Calculated gap between filled and empty levels, maximum shift of a host atom and outward shift of the neighbours for bromine vacancies in crystals that contain bromine

The table lists the gap between filled and empty levels, maximum shift of a host atom and outward shift of the neighbours of 13 bromine vacancies in crystals that contain bromine, as calculated with r2SCAN in VASP.

| crystal | crystal structure | defect | gap between filled and empty levels (eV) | max. shift of a host atom (Å) | mean outward shift of neighbours (Å) |
|---|---|---|---|---|---|
| Cs2PtBr6 | Fm-3m | Br vacancy, cell of 35 atoms | 0.9 | 0.20 | 0.053 |
| RbBr | rock salt | Br vacancy, cell of 31 atoms | 0.4 | 0.01 | 0.007 |
| Na6BrClO2 | Fm-3m | Br vacancy, cell of 39 atoms | 0.1 | 0.01 | 0.006 |
| SrHBr | P4/nmm | Br vacancy, cell of 23 atoms | 0.6 | 0.07 | 0.001 |
| K2BrCl | P4/mmm | Br vacancy, cell of 31 atoms | 0.6 | 0.03 | −0.009 |
| Cs2BrCl | P4/mmm | Br vacancy, cell of 31 atoms | 0.7 | 0.01 | −0.013 |
| CaBr2 | – | Br vacancy, sheet, cell of 35 atoms | 1.4 | 0.11 | −0.024 |
| Li6BrClO2 | P4/mmm | Br vacancy, cell of 39 atoms | 0.8 | 0.04 | −0.037 |
| Cs2ScCoBr6 | P-3m1 | Br vacancy, cell of 29 atoms | 0.8 | 0.31 | −0.063 |
| CsCaBr3 | P6_3/mmc | Br vacancy, cell of 29 atoms | 0.9 | 0.30 | −0.090 |
| LiBr | wurtzite | Br vacancy, cell of 35 atoms | 1.0 | 0.17 | −0.156 |
| Rb2TeBr6 | Fm-3m | Br vacancy, cell of 35 atoms | 0.8 | 0.29 | −0.290 |
| AgBr | rock salt | Br vacancy, cell of 31 atoms | 0.0 | 0.83 | −0.830 |

The 4 crystals that contain chlorine have a mean maximum shift of a host atom of 0.02 Å, the others one of 0.25 Å. The maximum shift of a host atom mostly decreases as the outward shift of the neighbours increases. This does not hold for the Br vacancy in Cs2PtBr6 and the Br vacancy in Cs2BrCl. The outward shift of the neighbours of the Br vacancy in Cs2PtBr6 is larger, 0.053 Å against −0.013 Å, while its maximum shift of a host atom is larger, 0.20 Å against 0.01 Å.